For 9 crystals of space group I-43m that contain gallium, the lattice parameter a, formation energy and net spin moment per atom were computed with PBE. The program used was VASP 6.6.1. The table summarises the results. Unlike the other columns, the mean atomic mass does not come from the calculations but from the formula of each crystal.

| crystal | a (Å) | formation energy (eV/atom) | net moment per atom (μB) | mean atomic mass (u) |
|---|---|---|---|---|
| YMn16Ga12 | 9.48 | 0.04 | 1.69 | 62 |
| Mg5Mn12Ga12 | 9.62 | -0.01 | 1.28 | 56 |
| Mg4Mn12Ga12Cd | 9.64 | 0.00 | 1.27 | 59 |
| Ca3Ga4Fe4 | 7.51 | -0.24 | 0.59 | 57 |
| Sr3Ga4Co4 | 7.57 | -0.25 | 0.15 | 71 |
| Ca3Cr4Ga4 | 7.70 | 0.01 | 0.00 | 55 |
| Ba3Ga4Ni4 | 7.77 | -0.32 | 0.00 | 84 |
| Ca3Ga4Ni4 | 7.39 | -0.49 | 0.00 | 58 |
| Sr3Ga4Ni4 | 7.59 | -0.41 | 0.00 | 71 |

Of the crystals in the table, 3 contain manganese. Their mean net spin moment per atom is 1.41 μB, whereas the remaining crystals have a mean of 0.12 μB. Broadly speaking, the formation energy increases with the net spin moment per atom in this set, so that a larger net spin moment per atom generally means a higher formation energy. The tendency does not hold for every pair. Compare Ca3Ga4Fe4 and Ca3Cr4Ga4: Ca3Ga4Fe4 has the larger net spin moment per atom (0.59 μB against 0.00 μB), while its formation energy is lower (-0.24 eV/atom against 0.01 eV/atom).